We run Quantum ESPRESSO with PBE on 18 films with (001) faces and report their calculated electron affinity, surface energy, band gap and ionisation energy in the table.

```
crystal,crystal structure,film,electron affinity (eV),surface energy (J/m²),band gap (eV),ionisation energy (eV)
NaH(001),rock salt,16.8 Å,0.932,0.201,3.3,4.2
MgO(001),rock salt,8.5 Å,1.733,0.886,3.5,5.2
NaLuO2(001),I4_1/amd,5.0 Å,1.750,0.877,2.8,4.6
CaSe(001),rock salt,17.9 Å,2.636,0.368,2.2,4.8
Li2CrO3(001),C2/c,4.7 Å,2.683,0.923,0.7,3.4
ZrO2(001),I4_1/amd,8.1 Å,2.686,1.093,3.3,5.9
ZrSO(001),P2_13,11.5 Å,2.900,1.323,2.0,4.9
GaBiO3(001),C2/m,6.9 Å,3.079,0.309,2.2,5.3
ZnBi(001),Pbca,4.2 Å,3.346,0.210,0.7,4.1
SrTe2(001),Pa-3,11.9 Å,3.438,0.227,1.4,4.9
NbAlO4(001),C2/m,18.7 Å,3.625,0.689,3.2,6.8
HfTiO4(001),P2/c,7.7 Å,3.719,1.045,2.4,6.1
TaAlO4(001),P2/c,4.9 Å,4.005,1.224,2.8,6.8
TeO2(001),P2_12_12_1,8.8 Å,4.074,0.436,2.8,6.9
ZnF2(001),rutile,7.9 Å,4.175,0.642,3.5,7.7
ZnO(001),rock salt,6.5 Å,4.454,0.584,0.7,5.2
AgReO4(001),I4_1/a,5.8 Å,5.004,0.133,2.5,7.5
AlInO3(001),C2/m,11.7 Å,5.415,1.384,0.9,6.3
```

AlInO3(001) shows the largest electron affinity in the table (5.415 eV), while NaH(001) shows the smallest (0.932 eV). A higher ionisation energy tends to go with a larger electron affinity in this set. An exception is MgO(001), whose ionisation energy of 5.2 eV is higher than that of ZnBi(001) (4.1 eV), while its electron affinity, 1.733 eV, is smaller than that of ZnBi(001), 3.346 eV. A similar exception appears for NbAlO4(001) and ZnO(001): the ionisation energy of NbAlO4(001) is higher than that of ZnO(001) (6.8 eV against 5.2 eV), but the electron affinity of NbAlO4(001) is smaller (3.625 eV against 4.454 eV). Averaged over the 3 crystals that contain aluminium, the electron affinity comes to 4.348 eV, against 3.107 eV for the rest.